The table below lists 14 crystals that contain hafnium with their electron mean free path at 300 K and density of states near the Fermi level. All of these values come from r2SCAN calculations run in the unnamed code.

```
crystal    structure  electron mean free path at 300 K (nm)  DOS within 0.2 eV of the Fermi level (states/eV per atom)
HfC        rock salt                                     25                                                      0.121
ZrHf3C4         Cmmm                                     22                                                      0.122
HfTiWSi6          P2                                     15                                                      0.237
HfN        NiAs type                                      8                                                      0.250
HfTaC2          R-3m                                      6                                                      0.265
Hf2CN           Pnnm                                      5                                                      0.273
HfTi3CN3       Pm-3m                                      5                                                      0.345
Hf3TiN4       P4/mmm                                      3                                                      0.353
Hf3TiN4        Pm-3m                                      3                                                      0.367
HfTa2NbN4       Pmm2                                      5                                                      0.416
Hf4CN2        I4/mmm                                      3                                                      0.443
Hf2Al3Ir        R-3m                                      7                                                      0.522
HfMoSi          Ima2                                      6                                                      0.525
Hf2TaN3        P-6m2                                      2                                                      0.580
```

Roughly speaking, the crystals with the higher density of states near the Fermi level are the ones with the shorter electron mean free path at 300 K, though there are exceptions. HfMoSi and Hf3TiN4 (P4/mmm) go against the trend. HfMoSi has the higher density of states near the Fermi level of the two (0.525 states/eV per atom versus 0.353 states/eV per atom), but its electron mean free path at 300 K of 6 nm is longer than the 3 nm we get for Hf3TiN4 (P4/mmm).